This table collects calculated maximum atomic orbital moment, maximum gap near the Fermi level and maximum atomic spin moment for 6 point defects in crystals that contain silicon, obtained with PBEsol+SOC in VASP. Before these calculations, the structures were relaxed with r2SCAN.

| crystal | crystal structure | defect | max. orbital moment of an atom (μB) | max. gap near the Fermi level (eV) | max. spin moment of an atom (μB) |
|---|---|---|---|---|---|
| Si | diamond | Mo-doped, cell of 54 atoms | 0.002 | 0.22 | 1.4 |
| Si2SnN4 | Cc | Sn vacancy, cell of 27 atoms | 0.003 | 1.29 | 0.6 |
| ZnSiO3 | R-3 | Au-doped, cell of 40 atoms | 0.214 | 1.76 | 0.5 |
| SiO2 | rutile | 25% Na | 0.003 | 3.99 | 0.6 |
| Y2Si2O7 | C2/m | Hf-doped, cell of 33 atoms | 0.139 | 4.31 | 0.5 |
| HfSiO4 | I4_1/amd | 25% Na | 0.003 | 4.52 | 0.4 |

The maximum gap near the Fermi level ranges from 0.22 eV for Mo-doped Si to 4.52 eV for HfSiO4 with 25% Na. Crystals with a larger maximum atomic spin moment tend to have a smaller maximum gap near the Fermi level. An exception appears when SiO2 with 25% Na is compared with Au-doped ZnSiO3. With a maximum atomic spin moment of 0.6 μB against 0.5 μB, SiO2 with 25% Na has the larger maximum atomic spin moment, while its maximum gap near the Fermi level (3.99 eV) is larger than that of Au-doped ZnSiO3 (1.76 eV).